Mean nearest-neighbour distance and density of crystals that contain mercury

This brief collects calculated values of mean nearest-neighbour distance and density for 11 crystals that contain mercury. All calculations were done with PBEsol in the unnamed code.

<table>
<tr><th>crystal</th><th>structure</th><th>mean nearest-neighbour distance (Å)</th><th>density (g/cm³)</th></tr>
<tr><td>AuHg3</td><td>Pm-3n</td><td>2.8354</td><td>15.87</td></tr>
<tr><td>HgPt2Se3</td><td>P-3m1</td><td>2.5219</td><td>11.06</td></tr>
<tr><td>CdHgO2</td><td>P4/nmm</td><td>2.3476</td><td>10.58</td></tr>
<tr><td>Cd5HgO6</td><td>C2/m</td><td>2.3232</td><td>9.06</td></tr>
<tr><td>ZnFe2HgSb4</td><td>P-3m1</td><td>2.6077</td><td>8.89</td></tr>
<tr><td>ZnHgTeS</td><td>R3m</td><td>2.4469</td><td>6.67</td></tr>
<tr><td>LiCuHgPbTe4</td><td>I-4</td><td>2.6379</td><td>6.51</td></tr>
<tr><td>Cd3HgSe4</td><td>Cm</td><td>2.6358</td><td>6.26</td></tr>
<tr><td>CdCu2HgS4</td><td>P3m1</td><td>2.3273</td><td>5.76</td></tr>
<tr><td>Zn2CdHgS4</td><td>P3m1</td><td>2.3893</td><td>5.39</td></tr>
<tr><td>Al2HgSe2</td><td>R-3m</td><td>2.6996</td><td>5.13</td></tr>
</table>

The largest mean nearest-neighbour distance in the table belongs to AuHg3, at 2.8354 Å, and the smallest to Cd5HgO6, at 2.3232 Å. There is no clear connection between the density and the mean nearest-neighbour distance of these crystals.